## Crystals of three elements compared by minimum direct gaps

The values of minimum direct gaps in this table are calculated, not measured. They come from GLLB-SC runs in GPAW 26.7.0 for 12 crystals of three elements. The crystal structures had been relaxed with r2SCAN before these calculations. The mean atomic mass is not a calculated result. It follows from the formula.

```
crystal                    minimum direct gap (eV)  mean atomic mass (u)
Pb2TeSe (P4mm)                               1.004                 155.2
ZnCd5Te6 (P3m1)                              1.271                 116.1
CsTlCl3 (Fm-3m)                              2.238                  88.7
Hf3PbO8 (Immm)                               3.383                  72.6
K2HgO2 (I4/mmm)                              4.666                  62.2
TaRhO4 (I4_1md)                              2.153                  58.0
Rb2TiCl6 (Fm-3m)                             3.838                  47.9
Y2PF3 (Cmmm)                                 2.931                  44.3
YOF (R-3m)                                   8.610                  41.3
Al2GaP3 (P3m1)                               3.272                  36.1
CaTiO3 (cubic perovskite)                    4.420                  27.2
Ti3SiO8 (Pm)                                 5.124                  25.0
```

The largest minimum direct gap here is 8.610 eV, for YOF. The smallest is 1.004 eV, for Pb2TeSe. A larger minimum direct gap usually goes with a lower mean atomic mass here. This is a tendency, not a strict rule. Compare K2HgO2 with Al2GaP3. The minimum direct gap of K2HgO2 is larger, at 4.666 eV versus 3.272 eV. Its mean atomic mass, at 62.2 u versus 36.1 u, is higher all the same. One more exception comes from Hf3PbO8 and TaRhO4. Although the minimum direct gap of Hf3PbO8 is larger at 3.383 eV, compared with 2.153 eV for TaRhO4, the mean atomic mass of Hf3PbO8 is higher at 72.6 u, compared with 58.0 u for TaRhO4. The mean minimum direct gap is 4.726 eV for the 6 crystals that contain oxygen. It is 2.426 eV for the remaining ones.